The table lists maximum zone-centre phonon frequency without LO shift, bulk modulus and Debye temperature for 8 crystals of three elements, all calculated with MACE-MPA-0 in MACE.

| crystal | structure | max. phonon at Γ, no LO shift (cm⁻¹) | bulk modulus (GPa) | elastic Debye temperature (K) |
|---|---|---|---|---|
| MgZrBi2 | R-3m | 164.6 | 50.9 | 174 |
| TlAuP2 | R3m | 224.4 | 55.0 | 134 |
| Cu3Au5Sn8 | C2/m | 178.2 | 72.8 | 165 |
| ScAlO3 | P3m1 | 723.0 | 87.1 | 567 |
| Mn2FeCo2 | I4/mmm | 231.8 | 154.6 | 483 |
| TiGeO3 | cubic perovskite | 521.3 | 157.1 | 521 |
| FeCoNi2 | Pmm2 | 257.1 | 194.0 | 488 |
| Al2Os6C | P4/mmm | 384.2 | 283.9 | 291 |

There is a general tendency here for a higher Debye temperature to go with a higher maximum zone-centre phonon frequency without LO shift. Compare MgZrBi2 with TlAuP2: MgZrBi2 has the higher Debye temperature (174 K against 134 K) but the lower maximum zone-centre phonon frequency without LO shift (164.6 cm⁻¹ against 224.4 cm⁻¹). Range of maximum zone-centre phonon frequency without LO shift: from 164.6 cm⁻¹ for MgZrBi2 up to 723.0 cm⁻¹ for ScAlO3.